**Calculated outward shift of the neighbours and gap between filled and empty levels of point defects in crystals that contain platinum**

Each row of the table below is one of 8 point defects in crystals that contain platinum. The columns give the outward shift of the neighbours and gap between filled and empty levels, which we calculated with PBE in the unnamed plane-wave code.

| crystal | crystal structure | defect | mean outward shift of neighbours (Å) | gap between filled and empty levels (eV) |
|---|---|---|---|---|
| Cs4PtIrF12 | P-3m1 | Cs vacancy (site 2 of 2), cell of 35 atoms | 0.10 | 0.000 |
| TiPtSi | Pnma | Ti-on-Pt antisite, cell of 24 atoms | −0.01 | 0.000 |
| Ba4Ti2PtO10 | Cmce | Ti vacancy, cell of 33 atoms | 0.20 | 0.000 |
| Na2PtC2 | P-3m1 | C vacancy, cell of 29 atoms | −0.29 | 0.106 |
| YPtSb | half-Heusler | Pt vacancy, cell of 47 atoms | −0.07 | 0.179 |
| Pt4Se7S | – | Pt vacancy (site 3 of 3), sheet, cell of 23 atoms | −0.09 | 0.190 |
| TiPtSn | half-Heusler | Pt vacancy, cell of 23 atoms | −0.10 | 0.496 |
| HfPtSi | half-Heusler | Pt vacancy, cell of 23 atoms | −0.13 | 0.623 |

As a rule, a larger outward shift of the neighbours went along with a smaller gap between filled and empty levels in this table. The rule was a tendency, and it had exceptions. The trend did not hold for every pair. The Pt vacancy in Pt4Se7S had the larger outward shift of the neighbours (−0.09 Å against −0.29 Å), yet its gap between filled and empty levels (0.190 eV) was larger than that of the C vacancy in Na2PtC2 (0.106 eV).